**Calculated minimum optical phonon frequency and formation energy of crystals of two elements**

Here are the minimum optical phonon frequency and formation energy I calculated for 13 crystals of two elements, using RPBE as implemented in SIESTA. The mean atomic mass in the table is not a result of the calculations but follows directly from the formula.

| crystal | structure | min. optical phonon at Γ (cm⁻¹) | formation energy (eV/atom) | mean atomic mass (u) |
|---|---|---|---|---|
| CoAg | WC type | 88.5 | 0.46 | 83 |
| Si7Sn | R3 | 96.7 | 0.23 | 39 |
| InN | wurtzite | 75.9 | 0.07 | 64 |
| RuW | P4/mmm | 134.6 | 0.06 | 142 |
| Al2Re | CdI2 type | 112.9 | -0.13 | 80 |
| CaHg5 | P6/mmm | -32.1 | -0.15 | 174 |
| RhW | P4/mmm | 135.2 | -0.15 | 143 |
| NbAl2 | P6/mmm | 105.3 | -0.23 | 49 |
| Al2Ni | Immm | 206.5 | -0.40 | 38 |
| NbP | I4_1md | 176.9 | -1.00 | 62 |
| BN | wurtzite | 473.6 | -1.29 | 12 |
| AlN | wurtzite | 238.8 | -1.41 | 20 |
| ScN | P6_3/mmc | 200.4 | -1.92 | 29 |

The highest minimum optical phonon frequency belongs to BN and the lowest minimum optical phonon frequency belongs to CaHg5, with values of 473.6 cm⁻¹ and -32.1 cm⁻¹. The formation energy tends to move opposite to the minimum optical phonon frequency, in the sense that crystals whose minimum optical phonon frequency is higher mostly have a lower formation energy. Not every pair fits, though. Si7Sn has a minimum optical phonon frequency of 96.7 cm⁻¹ and CaHg5 one of -32.1 cm⁻¹, so Si7Sn is the one with the higher minimum optical phonon frequency, and still its formation energy of 0.23 eV/atom is higher than the -0.15 eV/atom of CaHg5. I also found RuW and NbAl2 running the other way. The minimum optical phonon frequency of RuW is higher than that of NbAl2, 134.6 cm⁻¹ versus 105.3 cm⁻¹, and yet the formation energy of RuW is higher, at 0.06 eV/atom versus -0.23 eV/atom. In the phonon table, any negative frequency should be read as an imaginary one. Where one appears, the structure is not stable in this form.